For 12 point defects in crystals that contain phosphorus, the table gives outward shift of the neighbours and maximum shift of a host atom. The values come from LDA calculations that I run in VASP 6.6.1.

| crystal | crystal structure | defect | mean outward shift of neighbours (Å) | max. shift of a host atom (Å) |
|---|---|---|---|---|
| In6Sb2As3P | Pmm2 | Sb vacancy (site 2 of 2), cell of 23 atoms | −0.32 | 0.968 |
| Al2Ga2SbP3 | R3m | Sb vacancy, cell of 31 atoms | −0.30 | 0.496 |
| Ga3As2P | P3m1 | P-on-Ga antisite (site 3 of 6), cell of 36 atoms | 0.06 | 0.142 |
| Al5SbAs3P | R3m | Sb-on-P antisite, cell of 40 atoms | 0.18 | 0.223 |
| LiZnP | half-Heusler | Li vacancy, cell of 23 atoms | −0.02 | 0.053 |
| ZnSiP2 | I-42d | Si-on-Zn antisite, cell of 32 atoms | −0.05 | 0.059 |
| In3AsP2 | P3m1 | In-on-P antisite (site 2 of 4), cell of 36 atoms | 0.17 | 0.214 |
| AlGaPN | P3m1 | Ga vacancy (next to 1 N and 3 P), −1% biaxial strain in the (0001) plane, cell of 31 atoms | −0.24 | 0.449 |
| Mg4P2Se | P4/mmm | P-on-Se antisite, cell of 28 atoms | −0.08 | 0.095 |
| PdPTe | Cm | Te vacancy, cell of 23 atoms | −0.01 | 0.226 |
| Al6Sb2As3P | Pmm2 | Sb vacancy (site 1 of 2), cell of 23 atoms | −0.33 | 0.506 |
| Al5GaSb3P3 | Cm | Al vacancy (site 4 of 5), cell of 23 atoms | −0.32 | 0.561 |

As a rule, though not a strict one, a crystal with a larger outward shift of the neighbours has a smaller maximum shift of a host atom. Against this tendency, the Sb-on-P antisite in Al5SbAs3P has a larger outward shift of the neighbours than the Li vacancy in LiZnP (0.18 Å against −0.02 Å) and yet a larger maximum shift of a host atom (0.223 Å against 0.053 Å).